For 10 films that contain calcium, the surface energy and mean nearest-neighbour distance were calculated with MACE-MPA-0 using MACE 0.3.16. The results are given in the table.

```
crystal,crystal structure,film,surface energy (J/m²),mean nearest-neighbour distance (Å)
CaLaAlO4(100),I4mm,7.4 Å,1.171,2.0195
SrCaO2(11-20),P-6m2,8.5 Å,1.093,2.3375
BaCaZr2O6(100),Imm2,11.7 Å,0.947,2.1364
SrCaNi4As4(010),C2/m,8.2 Å,0.821,2.4507
CaBe2Ge2(100),P4/nmm,4.0 Å,0.816,2.4123
Ca2N(11-20),R-3m,7.2 Å,0.756,2.2283
CaAg(001),Cmcm,18.3 Å,0.589,3.0388
CaMg(100),Cmmm,7.8 Å,0.569,3.2604
CaZn2Sb2(11-20),P-3m1,9.0 Å,0.476,2.7979
CaAlCuSb2(11-20),P3m1,4.4 Å,0.404,2.6866
```

CaMg(100) has the largest mean nearest-neighbour distance of all entries, 3.2604 Å, while CaLaAlO4(100) has the smallest mean nearest-neighbour distance, 2.0195 Å. With some exceptions, the crystals with a larger mean nearest-neighbour distance are those with a lower surface energy. Compared with Ca2N(11-20), SrCaNi4As4(010) has a larger mean nearest-neighbour distance (2.4507 Å against 2.2283 Å) and nevertheless a higher surface energy (0.821 J/m² against 0.756 J/m²).